# Calculated minimum optical phonon frequency, longitudinal speed of sound, volume per atom and maximum zone-centre phonon frequency without LO shift of elemental crystals

The table below lists the minimum optical phonon frequency, longitudinal speed of sound, volume per atom and maximum zone-centre phonon frequency without LO shift of 13 elemental crystals, all calculated with PET-OMAD-S in UPET.

```
crystal  structure  min. optical phonon at Γ (cm⁻¹)  longitudinal speed of sound (km/s)  volume per atom (Å³)  max. phonon at Γ, no LO shift (cm⁻¹)
Te          P3_121                             80.1                                 3.2                31.826                                129.45
P             R-3m                            237.2                                 7.1                14.929                                307.07
Sb            R-3m                             92.0                                 3.3                29.765                                135.46
Rh             hcp                            158.5                                 6.1                13.475                                243.82
Cu            R-3m                             92.6                                 4.9                11.330                                226.63
Cu        P6_3/mmc                             77.4                                 4.9                11.327                                256.04
Bi            R-3m                             64.2                                 2.3                34.411                                 91.35
Re             hcp                            113.8                                 4.9                14.560                                146.87
Al             hcp                            144.4                                 6.2                16.286                                304.83
Ga            Cmce                             72.5                                 3.9                19.083                                236.63
Os             hcp                            168.2                                 5.6                13.875                                224.89
Li             hcp                            126.2                                 5.8                20.254                                326.13
Ba             hcp                             26.3                                 1.8                58.326                                 67.82
```

In general, a higher minimum optical phonon frequency goes along with a higher longitudinal speed of sound in this set. Te and Ga go against this: Te has the higher minimum optical phonon frequency of the two (80.1 cm⁻¹ against 72.5 cm⁻¹), yet its longitudinal speed of sound is lower (3.2 km/s against 3.9 km/s). At one end of the range stands P, whose longitudinal speed of sound of 7.1 km/s is the highest in the table, and at the other end Ba, with 1.8 km/s.